**Computed Debye temperature and shear modulus for crystals of two elements**

Below are 9 crystals of two elements with their Debye temperature and shear modulus, each calculated with PET-OMAD-S+D3(BJ) using UPET.

```
crystal,structure,elastic Debye temperature (K),shear modulus (GPa)
AlN,NiAs type,1143.4,204
AlP,wurtzite,501.6,40
AlAs,wurtzite,351.5,34
ZnSe,P6_222,297.0,36
CaCl2,fluorite,284.0,15
SrCl2,fluorite,247.8,16
InAs,wurtzite,225.1,24
HfSe2,Pa-3,217.4,28
InSb,wurtzite,181.3,18
```

Crystals with a higher Debye temperature mostly have a higher shear modulus as well, though the trend is not strict. The trend does not hold for CaCl2 and HfSe2. With 284.0 K against 217.4 K, CaCl2 has the higher Debye temperature, and still its shear modulus, at 15 GPa, is lower than that of HfSe2, at 28 GPa. In this table, AlN has the highest shear modulus, at 204 GPa, and CaCl2 the lowest, at 15 GPa.